### Computed shear modulus, elastic constant C44 and mean nearest-neighbour distance for crystals that contain oxygen

For 15 crystals that contain oxygen, I ran MACE-MPA-0 calculations in MACE and collected the shear modulus, elastic constant C44 and mean nearest-neighbour distance in the table below.

```
crystal,structure,shear modulus (GPa),C44 (GPa),mean nearest-neighbour distance (Å)
SrSc2B2O7,R32,19.3,9,1.610
TiBe2GeO6,R3,36.5,6,1.667
HfNbGe2O8,I-4m2,78.6,70,1.826
Sc2Al5InO12,R3,101.8,96,1.919
ZrHfNbGeO8,I-4,65.4,38,1.928
CaLaAl2O6,Fm-3m,74.1,77,2.053
HfVO4,R-3m,89.3,140,2.087
LuSc3O6,R3,82.2,85,2.089
NaAg7O4,R-3m,3.2,4,2.099
Lu2Sn2O7,Fd-3m,106.9,95,2.110
CuSnO2,I4mm,31.0,24,2.116
ZrHfPb2O6,P4/mmm,79.9,66,2.255
Sr2ZrPbO6,Fm-3m,65.9,53,2.273
Y3InO,Pm-3m,46.4,49,2.611
Sr3PbO,Pm-3m,33.7,39,2.810
```

NaAg7O4 sits at the low end with a shear modulus of 3.2 GPa, and Lu2Sn2O7 at the high end with 106.9 GPa. There is a tendency for the elastic constant C44 to be higher where the shear modulus is higher. An exception to this is TiBe2GeO6 compared with CuSnO2. Its shear modulus is higher (36.5 GPa against 31.0 GPa), and still its elastic constant C44 (6 GPa) is lower than that of CuSnO2 (24 GPa). The comparison of Lu2Sn2O7 with HfVO4 likewise goes against the trend. The shear modulus of Lu2Sn2O7 is higher (106.9 GPa vs. 89.3 GPa), yet the elastic constant C44 of Lu2Sn2O7 is lower (95 GPa vs. 140 GPa).